Listed below are 10 crystals of space group P-3m1 together with their formation energy, minimum direct gap and effective hole mass. The values come from r2SCAN calculations performed in the unnamed plane-wave code. Calculations of this kind do not show whether all of these crystals can be made, and some of them exist only on paper.

```
crystal,formation energy (eV/atom),minimum direct gap (eV),hole mass (mₑ)
HgPb2SeS2,-0.462,0.938,0.5
YSc2N3,-2.071,1.116,0.4
Mg2SnSe3,-1.064,1.346,0.4
Ag3IBr2,-0.489,1.369,0.5
SrCa2As2,-1.407,2.298,0.6
LaAl2BiO6,-2.682,3.000,2.0
Sr2MgS3,-2.153,3.652,0.6
La2YAl3O9,-3.581,4.029,0.9
LuScAl2O6,-3.544,4.903,1.2
Ca2MgO3,-3.057,5.176,0.9
```

The formation energy is highest for HgPb2SeS2 and lowest for La2YAl3O9, with values of -0.462 eV/atom and -3.581 eV/atom respectively. The minimum direct gaps and formation energies broadly run against each other: where the minimum direct gap is larger, the formation energy is mostly lower. A case that does not fit is the comparison of Ag3IBr2 (minimum direct gap 1.369 eV, formation energy -0.489 eV/atom) with YSc2N3 (minimum direct gap 1.116 eV, formation energy -2.071 eV/atom), where the larger minimum direct gap is accompanied by a higher formation energy. Splitting the table by whether the crystals contain oxygen gives mean formation energies of -3.216 eV/atom for those 4 and -1.274 eV/atom for the rest.